Calculated minimum direct gaps of crystals of four elements

For this exercise, 18 crystals of four elements were calculated with PBEsol+D3(BJ) in GPAW 26.7.0, and the table gives their minimum direct gaps. A relaxation with PBE preceded these calculations and provided the crystal structures. Keep in mind that the mean atomic mass needs no calculation of this kind, since the formula alone fixes it.

| crystal | minimum direct gap (eV) | mean atomic mass (u) |
|---|---|---|
| SiGeC4N8 (P-43m) | 4.370 | 18.6 |
| ZnAl6SiN8 (Pm) | 3.746 | 23.0 |
| Mg2SiGeO6 (Cm) | 3.156 | 24.5 |
| MgZnGa4O8 (F-43m) | 2.681 | 35.5 |
| Mg2SiSnO6 (Cm) | 2.366 | 29.1 |
| Mg3Zn5Se7S (Pm) | 1.488 | 61.5 |
| Al2GaAs2P (Imm2) | 1.475 | 50.8 |
| Al3Ga2As3P2 (Imm2) | 1.265 | 50.7 |
| NaLaSn2O6 (Fm-3m) | 1.232 | 49.5 |
| Al2InAs2P (Imm2) | 1.218 | 58.3 |
| Al2Ga3As3P2 (Imm2) | 1.201 | 55.0 |
| RbNaAu6S4 (Cm) | 1.101 | 118.2 |
| ZnCdSeS (P3m1) | 0.955 | 72.2 |
| RbAgAu6S4 (Cm) | 0.951 | 125.3 |
| Mg2Cd2TeSe3 (Cm) | 0.923 | 79.7 |
| AlGaIn2S6 (R3) | 0.738 | 51.9 |
| Na4Au2SbAs (Amm2) | 0.297 | 85.3 |
| Mg2Hg3Te4S (Cm) | 0.228 | 119.3 |

If we order the crystals by minimum direct gap, the mean atomic mass mostly falls along the list. Not every pair follows this. Although RbNaAu6S4 has a larger minimum direct gap than AlGaIn2S6 (1.101 eV against 0.738 eV), its mean atomic mass is higher (118.2 u against 51.9 u). The largest minimum direct gap in the table is that of SiGeC4N8, at 4.370 eV. At the other end stands Mg2Hg3Te4S, with 0.228 eV.

Whether all of these crystals can be made is not something such calculations reveal. Some have only been studied on paper.